Films that contain aluminium: density of states near the Fermi level and work function

The table below gives the density of states near the Fermi level and work function of 12 films that contain aluminium, calculated with LDA in VASP 6.6.1.

\begin{tabular}{lrrrr}
\hline
crystal & crystal structure & film & DOS within 0.2 eV of the Fermi level (states/eV per atom) & work function (eV) \\
\hline
AlGaRu2(110) & – & 8 Å, Ga at the surface & 0.930 & 4.95 \\
AlRu(110) & – & 8 Å, Al at the surface & 0.866 & 4.95 \\
ZrAlRu2(110) & – & 8 Å, Zr at the surface & 0.742 & 4.59 \\
Ti2AlSi3(010) & – & 8 Å, Al at the surface & 0.690 & 4.54 \\
Al3CoAu(11-20) & P3m1 & 4.1 Å & 0.666 & 4.79 \\
TiAl2Ru3(110) & – & 12 Å, Ti at the surface & 0.628 & 4.96 \\
Al3NiPd(11-20) & P3m1 & 4.1 Å & 0.538 & 4.84 \\
Al4CuRu(11-20) & R-3m & 8.1 Å & 0.469 & 4.64 \\
TiAl2(001) & – & 12 Å, Al at the surface & 0.466 & 4.48 \\
Al8Co3(100) & C2/m & 8.0 Å & 0.436 & 4.07 \\
ZnAl4Pt(100) & – & 9 Å, Al at the surface & 0.407 & 4.26 \\
Li3AlMo2O6(100) & C2/m & 13.5 Å & 0.248 & 4.35 \\
\hline
\end{tabular}

Of the crystals listed, TiAl2Ru3(110) has the largest work function, at 4.96 eV, and Al8Co3(100) the smallest work function, at 4.07 eV. Crystals with a larger work function tend, on the whole, to have a higher density of states near the Fermi level as well. An exception is TiAl2Ru3(110) compared with ZrAlRu2(110): although the work function of TiAl2Ru3(110) is larger (4.96 eV against 4.59 eV), its density of states near the Fermi level is lower (0.628 states/eV per atom against 0.742 states/eV per atom).